## Computed shear modulus, density and minimum optical phonon frequency of selected crystals of the Cu3Au type

The 12 crystals of the Cu3Au type in the following table were each treated with EAM in LAMMPS, and the table shows the calculated shear modulus, density and minimum optical phonon frequency.

| crystal | shear modulus (GPa) | density (g/cm³) | min. optical phonon at Γ (cm⁻¹) |
|---|---|---|---|
| Ni3Cu | 82.0 | 8.9 | 202.51 |
| TaCo3 | 81.3 | 12.0 | 157.67 |
| PdPt3 | 64.1 | 19.3 | 103.21 |
| Cu3Pt | 51.7 | 13.6 | 143.01 |
| TiPt3 | 47.6 | 17.0 | 92.20 |
| CoAg3 | 46.6 | 10.2 | 120.00 |
| Al3Cu | 39.9 | 3.9 | 161.01 |
| Ag3Au | 34.3 | 12.9 | 98.64 |
| Au3Pd | 33.5 | 17.7 | 84.92 |
| Cu3Pd | 31.6 | 9.7 | 140.04 |
| Al3Ag | 27.5 | 4.7 | 133.45 |
| Au3Pb | 17.9 | 16.5 | 29.00 |

The density and the minimum optical phonon frequency broadly move in opposite directions. A crystal with a higher density will usually have a lower minimum optical phonon frequency, though not always. The trend does not hold everywhere. Compare TaCo3 and Al3Ag, with a density of 12.0 g/cm³ and 4.7 g/cm³ respectively. Although TaCo3 has the higher density, its minimum optical phonon frequency of 157.67 cm⁻¹ is higher than the 133.45 cm⁻¹ found for Al3Ag. Of the crystals in the table, PdPt3 has the highest density (19.3 g/cm³) and Al3Cu the lowest density (3.9 g/cm³). Of the crystals in the table, 3 contain platinum. Their mean density is 16.6 g/cm³, whereas that of the rest is 10.7 g/cm³.